# Band gaps of selected crystals of space group Fm-3m

The following table summarizes calculated band gaps for 8 crystals of space group Fm-3m. The calculations employed LAK as implemented in VASP. The geometries used here were obtained from an earlier relaxation with PBEsol. The mean atomic mass requires no calculation and is obtained from the chemical formula.

```
crystal	mean atomic mass (u)	band gap (eV)
Fe3Sn	71.6	0.000
La2ScAlO6	44.6	3.825
Sr2ZrHfO6	54.1	4.296
Ni3Sn	73.7	0.000
Sr2NiMoO6	42.6	1.732
Ta3Nb	158.9	0.000
Ba2CuWO6	61.8	0.000
Sr2HfTiO6	49.8	3.216
```

With some exceptions, the crystals with a larger band gap show a lower mean atomic mass. This tendency is not without exceptions. Although Sr2ZrHfO6 has the larger band gap (4.296 eV against 1.732 eV for Sr2NiMoO6), its mean atomic mass of 54.1 u is higher than that of Sr2NiMoO6, 42.6 u.